Here we have 8 crystals that contain bromine, and for each one the table lists the Poisson's ratio and effective electron mass, all calculated with PBE in VASP 6.6.1.

```
crystal	structure	Poisson's ratio	electron mass (mₑ)
CuAgBr2	P3m1	0.40	0.14
Ag4Br3Cl	Pm-3m	0.40	0.21
Cs2AgSbBr6	Fm-3m	0.34	0.27
Pb2BrClF2	P4mm	0.32	0.45
RbScPBr	R3m	0.28	1.39
CsRb3I2Br2	I4/mmm	0.28	0.38
Cs2Ca2Br5Cl	I4/mmm	0.27	0.35
Sr4H4BrCl3	I4mm	0.26	0.57
```

- If we take just the 3 crystals that contain silver, their Poisson's ratio averages 0.38, against 0.28 for the other crystals.
- As a rough rule in this table, a higher Poisson's ratio goes along with a smaller effective electron mass, with some exceptions.
- One exception is Pb2BrClF2 against Cs2Ca2Br5Cl: Pb2BrClF2 has the higher Poisson's ratio (0.32 against 0.27), yet its effective electron mass is larger, 0.45 mₑ against 0.35 mₑ.